The table lists the density and lattice parameter a of 12 crystals of space group P6_3/mmc that contain nitrogen. All values were calculated with HSE06 in the unnamed plane-wave code.

| crystal | density (g/cm³) | a (Å) |
|---|---|---|
| LuTaN2 | 13.8 | 3.1292 |
| CdWN2 | 12.1 | 2.9562 |
| ZnWN2 | 11.8 | 2.8952 |
| YTaN2 | 10.4 | 3.1615 |
| MgWN2 | 10.2 | 2.8981 |
| ScTaN2 | 9.9 | 3.0497 |
| MoN | 9.3 | 2.8242 |
| Nb2AlN | 6.9 | 2.9766 |
| V2AlN | 5.3 | 2.8308 |
| Ti2AlN | 4.4 | 2.9636 |
| Mg3N2 | 2.7 | 3.4538 |
| MgCN2 | 2.4 | 3.2737 |

The lattice parameter a and the density are not clearly related here.